Collected here are 17 crystals of two elements together with their density of states near the Fermi level and Fermi velocity, as calculated in VASP with RPBE. The calculations use crystal structures that had already been relaxed with another method, PBEsol. The mean atomic mass needs no calculation of the crystal, since it follows from the formula alone.

| crystal | DOS within 0.2 eV of the Fermi level (states/eV per atom) | mean Fermi velocity (×10⁵ m/s) | mean atomic mass (u) |
|---|---|---|---|
| HfTi3 (Imm2) | 1.033 | 2.683 | 81 |
| Zr3Hf (P-6m2) | 0.950 | 3.119 | 113 |
| CrFe2 (P-3m1) | 0.984 | 3.409 | 55 |
| CoCu2 (I4/mmm) | 0.780 | 3.649 | 62 |
| CaSi (Cmcm) | 0.444 | 3.756 | 34 |
| CoCu3 (P4/mmm) | 0.709 | 3.777 | 62 |
| AlPt3 (Cu3Au type) | 0.661 | 3.873 | 153 |
| ScAl (CsCl type) | 0.391 | 4.600 | 36 |
| TiAl3 (I4/mmm) | 0.428 | 4.663 | 32 |
| Nb2F (Fmmm) | 0.558 | 5.266 | 68 |
| MnSe (rock salt) | 0.550 | 5.637 | 67 |
| LaAu (CsCl type) | 0.927 | 5.670 | 168 |
| TaW (Cmmm) | 0.720 | 6.543 | 182 |
| TaC (rock salt) | 0.311 | 9.679 | 96 |
| GaCu3 (Pmmm) | 0.298 | 9.902 | 65 |
| CdCu3 (Pmmm) | 0.297 | 10.699 | 76 |
| Al2Au (antifluorite) | 0.303 | 10.889 | 84 |

The Fermi velocity ranges from 2.683 ×10⁵ m/s for HfTi3 up to 10.889 ×10⁵ m/s for Al2Au. On the whole, the Fermi velocity is lower where the density of states near the Fermi level is higher, although the rule is not strict. LaAu and CaSi provide a counterexample. The density of states near the Fermi level of LaAu is higher (0.927 states/eV per atom against 0.444 states/eV per atom), but the Fermi velocity of LaAu is higher (5.670 ×10⁵ m/s against 3.756 ×10⁵ m/s).